Calculated distance to the site's neighbours, change in volume per atom and maximum gap near the Fermi level of point defects in crystals that contain tellurium

This table holds calculated distance to the site's neighbours, change in volume per atom and maximum gap near the Fermi level for 16 point defects in crystals that contain tellurium. The method was r2SCAN, and the program was VASP 6.6.1.

```
crystal      crystal structure                      defect  mean distance to neighbours (Å)  change in volume (%)  max. gap near the Fermi level (eV)
Cd4TeSe3                  Pmm2                    12.5% Al                             2.45                  −0.9                                 0.7
GaAgTe2                  I-42d                      25% As                             2.48                  −6.4                                 0.6
VAg3Te4                  P-43m  As-doped, cell of 32 atoms                             2.49                  −1.2                                 0.5
MgZnTe2                  P-4m2  As-doped, cell of 32 atoms                             2.49                  −1.5                                 2.0
CdTe                  wurtzite                    12.5% Ge                             2.65                  −2.6                                 0.8
Cd3TeSe2                P6_3mc  Ag-doped, cell of 36 atoms                             2.66                  −0.7                                 0.6
InTe                    I4/mcm                    6.25% Al                             2.66                  −0.5                                 0.2
Mg3Te2Se                 I-4m2                    6.67% Mn                             2.66                  −0.3                                 2.6
ZnCdTeSe                   R3m  Ag-doped, cell of 28 atoms                             2.71                   0.6                                 1.0
Zn3CdTe2Se2                 Pm  Cl-doped, cell of 32 atoms                             2.75                   1.5                                 1.0
CdCu2SnTe4               I-42m  Ag-doped, cell of 32 atoms                             2.75                   1.4                                 0.5
ZnTe                    P6_422  Hg-doped, cell of 24 atoms                             2.84                   1.8                                 0.7
Ga7Te10                    R32   I-doped, cell of 34 atoms                             2.89                   1.1                                 1.1
TlAgTe                    Pnma                    12.5% Cd                             3.56                   0.1                                 0.3
Cs2Te3                  Cmc2_1                      25% Ba                             3.77                  −9.5                                 0.5
BaTe2                   I4/mcm                      25% Cs                             3.82                   4.2                                 0.7
```

Of all entries, Mg3Te2Se with 6.67% Mn shows the largest maximum gap near the Fermi level, 2.6 eV. At the other end is InTe with 6.25% Al, with 0.2 eV. No clear trend links the change in volume per atom to the maximum gap near the Fermi level here.